This table gives calculated values of the elastic constant C33, elastic constant C44, Poisson's ratio and density for 10 crystals of space group P4/mmm that contain germanium, obtained with MACE-MPA-0 in MACE.

```
crystal    C33 (GPa)  C44 (GPa)  Poisson's ratio  density (g/cm³)
Mg2ZnGeO4        173         59             0.34              4.7
Ba2ZrGeO6        283         95             0.24              6.3
Ba2GePbO6        197         68             0.25              7.5
ZrTaGe2          329         31             0.30              9.2
VWGe4            277        102             0.19              9.6
NbWGe4           342        111             0.22              9.8
TaWSi2Ge2        365        112             0.23             10.6
TaWGe4           341        110             0.24             11.3
HfRu2Ge          439         90             0.31             12.3
Al2Pt9Ge         291         87             0.35             17.1
```

The elastic constant C44 is highest for TaWSi2Ge2 (112 GPa) and lowest for ZrTaGe2 (31 GPa). In most of the table, where the Poisson's ratio is higher, the elastic constant C44 is lower.

Compare Al2Pt9Ge (Poisson's ratio 0.35, elastic constant C44 87 GPa) with ZrTaGe2 (Poisson's ratio 0.30, elastic constant C44 31 GPa). The Poisson's ratio is higher for Al2Pt9Ge, but the elastic constant C44 is higher, contrary to the tendency. Of the crystals in the table, 4 contain tungsten. Their mean elastic constant C44 is 109 GPa, against 72 GPa for the remaining crystals.